For 7 crystals of space group Cm that contain selenium, we calculated the minimum direct gaps with HSE06, using the unnamed plane-wave code. The results are collected in the table below. We used structures that had previously been relaxed with PBE+D3(BJ). The mean atomic mass is not produced by the calculations but is fixed by the formula.

\begin{tabular}{lrr}
\hline
crystal & minimum direct gap (eV) & mean atomic mass (u) \\
\hline
Ga8Se7S & 1.7 & 71.42 \\
In8Se7S & 1.1 & 93.96 \\
In3TeSeS & 1.0 & 97.18 \\
WMoSe3S & 1.7 & 91.46 \\
Bi2Sb2Te5Se & 0.4 & 137.85 \\
Sc2Bi2Te3Se3 & 0.9 & 112.76 \\
Al8Se7S & 1.9 & 50.04 \\
\hline
\end{tabular}

Of all the entries, Al8Se7S reaches the largest minimum direct gap (1.9 eV), while Bi2Sb2Te5Se has the smallest minimum direct gap (0.4 eV). The mean atomic mass and the minimum direct gap largely run against each other here: a higher mean atomic mass usually comes with a smaller minimum direct gap. The 3 crystals that contain tellurium have a mean minimum direct gap of 0.8 eV, compared with 1.6 eV for the rest. The minimum direct gap drops steadily along Al8Se7S 1.9 eV, Ga8Se7S 1.7 eV, In8Se7S 1.1 eV, as one element is replaced by the next one down its group. Calculations of this kind do not tell us whether all of these crystals can be made, and some of them exist only on paper.